### Calculated band gap and mean nearest-neighbour distance for films that contain indium

We calculated band gap and mean nearest-neighbour distance for 12 films that contain indium with PBE in Quantum ESPRESSO, and the results are collected in the table below.

| crystal | crystal structure | film | band gap (eV) | mean nearest-neighbour distance (Å) |
|---|---|---|---|---|
| CuInS2(110) | I-42d | 5.9 Å | 0.899 | 2.303 |
| InSn(110) | P4/mmm | 7.0 Å | 0.000 | 3.154 |
| Ga2InAsP2(100) | Imm2 | 8.1 Å | 1.256 | 2.416 |
| InAs(110) | zinc blende | 17.5 Å | 0.320 | 2.666 |
| LaZn2InAs(100) | P4/nmm | 4.7 Å | 0.000 | 2.799 |
| Ti9In2Sn(0001) | – | 7 Å, In at the surface | 0.000 | 2.877 |
| AlInSbAs(11-20) | R3m | 8.8 Å | 0.927 | 2.570 |
| LiInCdNi(110) | F-43m | 6.8 Å | 0.000 | 2.718 |
| InAg3(100) | I4/mmm | 4.2 Å | 0.000 | 2.914 |
| GaIn2SbP2(11-20) | P3m1 | 8.5 Å | 0.908 | 2.533 |
| In2SeS(100) | Pmn2_1 | 4.1 Å | 1.144 | 2.556 |
| La3In(111) | – | 9 Å, In at the surface | 0.000 | 3.443 |

The largest mean nearest-neighbour distance in the table belongs to La3In(111), at 3.443 Å, and the smallest to CuInS2(110), at 2.303 Å. In most cases a larger mean nearest-neighbour distance goes along with a smaller band gap. In2SeS(100) goes against this: its mean nearest-neighbour distance is larger than that of CuInS2(110) (2.556 Å against 2.303 Å), yet its band gap is larger (1.144 eV against 0.899 eV).